### Calculated maximum shift of a host atom, defect formation energy and outward shift of the neighbours of point defects in crystals that contain tin

Calculated maximum shift of a host atom, defect formation energy and outward shift of the neighbours for 8 point defects in crystals that contain tin. Method: PET-OMat-S. Code: UPET.

```
crystal     crystal structure                                             defect  max. shift of a host atom (Å)  defect formation energy (eV)  mean outward shift of neighbours (Å)
CdSiSnO5                 C2/c                Si-on-Sn antisite, cell of 48 atoms                           0.27                         -2.07                                 -0.23
Si6Ge5Sn                 P3m1         Si vacancy (site 2 of 6), cell of 35 atoms                           1.97                          0.24                                 -0.54
MnCoNiSn                F-43m                Ni-on-Mn antisite, cell of 32 atoms                           0.02                          0.48                                  0.00
Hg4GeSnSe8                 C2  Ge-on-Se antisite (site 1 of 4), cell of 28 atoms                           1.39                          1.16                                 -0.27
Si5Sn3                    R3m         Si vacancy (site 2 of 5), cell of 31 atoms                           0.21                          1.74                                 -0.21
LuNi4Sn                 F-43m                       Lu vacancy, cell of 23 atoms                           0.49                          2.49                                 -0.08
Si4SnC5                  P3m1          C vacancy (site 4 of 5), cell of 29 atoms                           0.05                          3.73                                  0.03
SiGe2Sn3N8               Imm2         Sn vacancy (4-fold site), cell of 27 atoms                           0.54                          7.11                                  0.19
```

The Sn vacancy in SiGe2Sn3N8 has the highest defect formation energy in the table, 7.11 eV. The Si-on-Sn antisite in CdSiSnO5 has the lowest, -2.07 eV. Where the outward shift of the neighbours is larger, the defect formation energy is mostly higher as well. Compare the Ni-on-Mn antisite in MnCoNiSn and the Si vacancy in Si5Sn3. The Ni-on-Mn antisite in MnCoNiSn has the larger outward shift of the neighbours, 0.00 Å against -0.21 Å. But its defect formation energy is lower, 0.48 eV against 1.74 eV.